Comparing gap between filled and empty levels and defect formation energy among point defects in crystals that contain sulfur

For 12 point defects in crystals that contain sulfur, we collect here the gap between filled and empty levels and defect formation energy as calculated with PBEsol using the unnamed code.

```
crystal,crystal structure,defect,gap between filled and empty levels (eV),defect formation energy (eV)
ZnHgSeS,P3m1,"Zn vacancy (next to 3 S and 1 Se), cell of 31 atoms",0.0,2.9
CoSbS,P2_13,"S-on-Sb antisite, cell of 24 atoms",0.0,0.4
SnPb5Se2S4,Cmmm,"Se vacancy (site 1 of 2), cell of 23 atoms",0.0,2.0
Pb4TeS3,Amm2,"Pb vacancy (site 1 of 3), cell of 31 atoms",0.0,2.1
CuIrGeS4,Imma,"Cu vacancy, cell of 27 atoms",0.0,1.1
TiSnS4,Imma,"Sn-on-Ti antisite, cell of 36 atoms",0.1,2.5
Zn3Hg2S5,R3m,"S vacancy (site 4 of 5), cell of 29 atoms",0.4,2.2
MgZn3TeS3,P3m1,"Te vacancy, cell of 31 atoms",0.8,2.3
Zn2Cd2HgS5,R3m,"S vacancy (next to 3 Cd and 1 Zn), cell of 29 atoms",0.8,2.5
Zn4SeS3,P3m1,"S vacancy (site 1 of 3), cell of 31 atoms",1.3,3.9
Zn5Se2S3,R3m,"S vacancy (site 3 of 3), cell of 29 atoms",1.3,3.7
Zn2SeS,P3m1,"S vacancy (site 2 of 2), cell of 31 atoms",1.5,3.8
```

At one end of the range sits the S vacancy in Zn4SeS3, with a defect formation energy of 3.9 eV. At the other end is the S-on-Sb antisite in CoSbS, with 0.4 eV. The gap between filled and empty levels and the defect formation energy tend to rise together, with a larger gap between filled and empty levels generally accompanied by a higher defect formation energy. The S vacancy in Zn3Hg2S5 does not fit this tendency: its gap between filled and empty levels is larger than that of the Zn vacancy in ZnHgSeS (0.4 eV against 0.0 eV), yet its defect formation energy is lower (2.2 eV against 2.9 eV). The mean defect formation energy is 3.0 eV among the 7 crystals that contain zinc and 1.6 eV among the rest.